Computed distance to the site's neighbours and change in volume per atom for point defects in crystals that contain gallium

The table lists the distance to the site's neighbours and change in volume per atom of 7 point defects in crystals that contain gallium, which we calculate with PET-OMAD-S in UPET.

```
crystal     crystal structure                                             defect  mean distance to neighbours (Å)  change in volume (%)
GaInAsP                  C222  12.5% Ge, −2.4% biaxial strain in the (110) plane                           2.5432                 0.485
GaInAs2                    Cm                                            8.33% S                           2.5760                −0.369
Ga4PN3                  P-43m                          S-doped, cell of 32 atoms                           2.3671                 3.527
Ga4GeO8                  C2/m                                            6.25% S                           2.2445                 5.162
Ga2In3Sb5                  Cm                         Zn-doped, cell of 30 atoms                           2.6288                −0.361
Sc3GaN4                  R-3m                                            6.25% S                           2.3756                 3.587
AlGa2InSb4               Pmm2                                           6.25% Ge                           2.5291                −1.290
```

Crystals with a larger change in volume per atom tend to have a smaller distance to the site's neighbours, although the trend is not strict. Zn-doped Ga2In3Sb5 departs from this trend: its change in volume per atom is larger than that of AlGa2InSb4 with 6.25% Ge (−0.361 % against −1.290 %), yet its distance to the site's neighbours is larger (2.6288 Å against 2.5291 Å). Of all crystals listed, Zn-doped Ga2In3Sb5 shows the largest distance to the site's neighbours, at 2.6288 Å, while Ga4GeO8 with 6.25% S shows the smallest, at 2.2445 Å. The 4 crystals that contain indium have a mean distance to the site's neighbours of 2.5693 Å, and the others one of 2.3291 Å.